# Calculated change in volume per atom and distance to the site's neighbours of point defects in crystals that contain magnesium

Below are 10 point defects in crystals that contain magnesium with their change in volume per atom and distance to the site's neighbours. The values come from calculations with PET-OMat-S, run in UPET.

| crystal | crystal structure | defect | change in volume (%) | mean distance to neighbours (Å) |
|---|---|---|---|---|
| Mg2SiGeN4 | Pc | Bi-doped, cell of 32 atoms | 3.861 | 2.187 |
| Mg2Zn3O5 | Cm | Fe-doped, cell of 30 atoms | 0.602 | 2.054 |
| BaMgMnO3 | Imm2 | Ga-doped, cell of 36 atoms | 0.356 | 2.014 |
| MgTe | wurtzite | 5.56% Li | -0.624 | 2.777 |
| MgTiO3 | R-3 | V-doped, cell of 40 atoms | -0.169 | 1.891 |
| Mg2Ge | antifluorite | Ag-doped, cell of 24 atoms | -0.031 | 2.821 |
| MgSiO3 | C2/c | 4.17% N | 0.555 | 1.689 |
| Rb2MgF4 | I4/mmm | Na-doped, cell of 35 atoms | 4.048 | 2.311 |
| MgScSe2I | I-4m2 | Ti-doped, cell of 25 atoms | -1.565 | 2.448 |
| Mg2Au3 | P-3m1 | 16.7% Pb | 2.901 | 3.158 |

- The distance to the site's neighbours ranges from 1.689 Å for MgSiO3 with 4.17% N to 3.158 Å for Mg2Au3 with 16.7% Pb.
- Knowing the change in volume per atom does not help to predict the distance to the site's neighbours in this set.
- Mean distance to the site's neighbours of the 4 crystals that contain oxygen: 1.912 Å. Mean distance to the site's neighbours of the others: 2.617 Å.